### Results for crystals of space group P6_3mc that contain carbon: elastic constant C13 and lattice parameter c

The elastic constant C13 and lattice parameter c reported here for 9 crystals of space group P6_3mc that contain carbon are calculated values. They were obtained with SevenNet 0.13.0, using SevenNet-0.

```
crystal  C13 (GPa)  c (Å)
LaNbInC       73.3  15.99
ScNbInC       91.0  14.77
YNbInC        92.2  15.20
ErNbInC       94.5  15.13
TiNbInC      103.9  14.35
ZrSi2C3      125.4  16.27
NbSiC2       139.7  11.01
TaSiC2       143.8  10.88
WSiC2        186.6  11.08
```

In general, a larger lattice parameter c is accompanied by a lower elastic constant C13. This trend is not followed by ZrSi2C3 and ScNbInC. For ZrSi2C3, the lattice parameter c is 16.27 Å and the elastic constant C13 is 125.4 GPa, while for ScNbInC they are 14.77 Å and 91.0 GPa. Thus the lattice parameter c of ZrSi2C3 is larger, but its elastic constant C13 is higher.

Along the series ScNbInC 91.0 GPa, YNbInC 92.2 GPa, LaNbInC 73.3 GPa, in which one element is replaced by the one below it in the same group, the elastic constant C13 does not change monotonically. A similar lattice parameter c does not imply a similar elastic constant C13, as the comparison of NbSiC2 (11.01 Å, 139.7 GPa) with WSiC2 (11.08 Å, 186.6 GPa) shows. The highest elastic constant C13 in the table is found for WSiC2, at 186.6 GPa, and the lowest for LaNbInC, at 73.3 GPa.